# Computed band gaps for crystals that contain indium

The band gaps shown here for 8 crystals that contain indium come from r2SCAN calculations run in VASP. All geometries were relaxed with PBE first, and the values here were calculated on those. The mean atomic mass isn't a calculated result. It follows directly from the formula.

```
crystal      structure  mean atomic mass (u)  band gap (eV)
AlIn2Sb2As        C2/m                 95.84           0.00
InCuPd            P3m1                 94.93           0.00
In2Ag3Ge2         C2/m                 99.79           0.00
Al2Ga2InAs5        R3m                 68.28           0.57
AlGa2InSb4       P-4m2                 96.04           0.23
Ga4InSb5          Imm2                100.25           0.00
Sr2NbInO6        Fm-3m                 47.90           4.03
Sc5InN6           C2/m                 35.30           1.02
```

On the whole, a higher mean atomic mass goes along with a smaller band gap in this table. AlGa2InSb4 and InCuPd go against the trend. With 96.04 u against 94.93 u, AlGa2InSb4 has the higher mean atomic mass, yet its band gap of 0.23 eV is larger than the 0.00 eV of InCuPd.

Keep in mind that these results say nothing about whether each crystal can be made. Some are known only from calculations.